## Data on minimum direct gaps for crystals of four elements

Using VASP at the r2SCAN level, we calculated the minimum direct gaps of 7 crystals of four elements. The table summarizes the results. All structures had been relaxed with PBEsol prior to these calculations. Mean atomic masses follow from the composition and are not outputs of the calculations.

| crystal | structure | minimum direct gap (eV) | mean atomic mass (u) |
|---|---|---|---|
| AlGa2InO6 | P-3m1 | 2.9 | 37.72 |
| GaInHgTe4 | Aem2 | 0.7 | 127.93 |
| TiSnPb2O6 | Fm-3m | 3.1 | 67.70 |
| Al2GaInN4 | P-42m | 2.4 | 36.82 |
| Al3In2AsP4 | R3m | 2.2 | 50.94 |
| Y2Sc3BN6 | P3m1 | 1.4 | 33.96 |
| Zr2HfTiO8 | C2/m | 2.9 | 44.73 |

At the extremes of minimum direct gap lie TiSnPb2O6, with 3.1 eV, and GaInHgTe4, with 0.7 eV. The mean atomic mass varies without a discernible dependence on the minimum direct gap. Crystals that contain oxygen, 3 in number, average 3.0 eV in minimum direct gap, while the rest average 1.7 eV.